The table below lists the calculated distance to the site's neighbours and change in volume per atom of 7 arsenic-doped crystals. All values were obtained with r2SCAN in the unnamed plane-wave code.

```json
[
  {"crystal": "Ca3GeO", "crystal structure": "Pm-3m", "defect": "As-doped, cell of 40 atoms", "mean distance to neighbours (Å)": 3.3519, "change in volume (%)": -0.4},
  {"crystal": "Au", "crystal structure": "fcc", "defect": "As-doped, cell of 27 atoms", "mean distance to neighbours (Å)": 2.9247, "change in volume (%)": 0.5},
  {"crystal": "InP", "crystal structure": "rock salt", "defect": "As-doped, cell of 54 atoms", "mean distance to neighbours (Å)": 2.8084, "change in volume (%)": 0.4},
  {"crystal": "PdTe", "crystal structure": "NiAs type", "defect": "As-doped, cell of 48 atoms", "mean distance to neighbours (Å)": 2.6830, "change in volume (%)": -0.8},
  {"crystal": "Cu", "crystal structure": "fcc", "defect": "As-doped, cell of 27 atoms", "mean distance to neighbours (Å)": 2.5741, "change in volume (%)": 1.6},
  {"crystal": "Ga7InP8", "crystal structure": "I-4m2", "defect": "As-doped, cell of 32 atoms", "mean distance to neighbours (Å)": 2.4470, "change in volume (%)": 0.7},
  {"crystal": "NbN", "crystal structure": "NiAs type", "defect": "As-doped, cell of 36 atoms", "mean distance to neighbours (Å)": 2.3977, "change in volume (%)": 3.7}
]
```

Among these crystals, As-doped NbN has the largest change in volume per atom (3.7 %), while As-doped PdTe has the smallest (-0.8 %). The distance to the site's neighbours and the change in volume per atom tend to move in opposite directions: a larger distance to the site's neighbours usually comes with a smaller change in volume per atom. Against this trend, As-doped Au has a larger distance to the site's neighbours than As-doped PdTe (2.9247 Å versus 2.6830 Å), and still the change in volume per atom of As-doped Au is larger: 0.5 % against -0.8 %.